**Table of bulk modulus and volume per atom: crystals with the rock-salt structure**

This table collects 8 crystals with the rock-salt structure. Their bulk modulus and volume per atom were calculated with VASP 6.6.1 at the TPSS level.

```
crystal  bulk modulus (GPa)  volume per atom (Å³)
MgO                   157.8                  9.46
HfN                   280.2                 11.59
ZrN                   258.3                 12.10
NaCl                   21.3                 22.94
NaBr                   18.1                 27.15
SnSe                   52.0                 27.48
SnTe                   42.2                 32.60
KI                      9.4                 47.34
```

Looking at volume per atom and bulk modulus side by side, most crystals with a larger volume per atom show a lower bulk modulus. The trend does not hold for SnSe and NaCl. SnSe has a larger volume per atom than NaCl (27.48 Å³ and 22.94 Å³). Its bulk modulus of 52.0 GPa is still higher than the 21.3 GPa of NaCl.